Mean nearest-neighbour distance, density and Poisson's ratio of crystals that contain zinc

Using LAMMPS with Stillinger-Weber, the mean nearest-neighbour distance, density and Poisson's ratio were calculated for 15 crystals that contain zinc. The table below shows what came out. The mean atomic mass is not a result of the calculations. It follows directly from the chemical formula.

| crystal | structure | mean nearest-neighbour distance (Å) | density (g/cm³) | mean atomic mass (u) | Poisson's ratio |
|---|---|---|---|---|---|
| Zn6SeS5 | P-4m2 | 2.36 | 4.30 | 52.6 | 0.3580 |
| Zn4HgS5 | R3m | 2.35 | 4.97 | 62.2 | 0.3642 |
| Zn2Cd4SeS5 | P3m1 | 2.44 | 4.85 | 68.3 | 0.2776 |
| Zn3Cd3TeSe3S2 | P31m | 2.47 | 5.30 | 80.2 | 0.2768 |
| ZnCd3TeSeS2 | Pm | 2.52 | 5.32 | 84.2 | 0.2770 |
| Zn4Te3S | Pmm2 | 2.50 | 5.37 | 84.5 | 0.3309 |
| Zn3HgTe2S2 | P3m1 | 2.46 | 5.86 | 89.5 | 0.3479 |
| Zn4Te3Se | P-43m | 2.54 | 5.58 | 90.4 | 0.3234 |
| Zn2Cd3Te3S2 | R3m | 2.56 | 5.52 | 91.5 | 0.3166 |
| ZnHgSeS | R3m | 2.43 | 6.52 | 94.3 | 0.3343 |
| Zn4CdTe4Se | Imm2 | 2.59 | 5.67 | 96.3 | 0.3165 |
| Zn3HgTe3S | Pmm2 | 2.53 | 6.16 | 101.4 | 0.3378 |
| Zn2Cd2Te3Se | R3m | 2.64 | 5.75 | 102.2 | 0.3107 |
| ZnCd2Hg3Te3S3 | Cm | 2.54 | 6.71 | 114.2 | 0.3239 |
| ZnCd2Hg3Te3Se3 | Cm | 2.64 | 7.01 | 126.0 | 0.3195 |

There is a tendency in the table: where the density is higher, the mean atomic mass is usually higher as well. It is a tendency, not a strict law, so some crystals may not follow it. We can see an exception when we compare ZnHgSeS with Zn2Cd2Te3Se. ZnHgSeS has the higher density (6.52 g/cm³ against 5.75 g/cm³), and yet its mean atomic mass of 94.3 u is lower than the 102.2 u of Zn2Cd2Te3Se.

Density is the mean atomic mass divided by the volume per atom. For Zn2Cd2Te3Se the volume per atom is 29.525 Å³, while for ZnHgSeS it is 24.011 Å³. This difference in volume explains why Zn2Cd2Te3Se is less dense than ZnHgSeS, even with its heavier atoms. We can split the table into two groups. The 6 crystals that contain mercury have an average density of 6.21 g/cm³, and the other crystals average 5.30 g/cm³. The crystal with the highest density is ZnCd2Hg3Te3Se3 (7.01 g/cm³), and the one with the lowest density is Zn6SeS5 (4.30 g/cm³).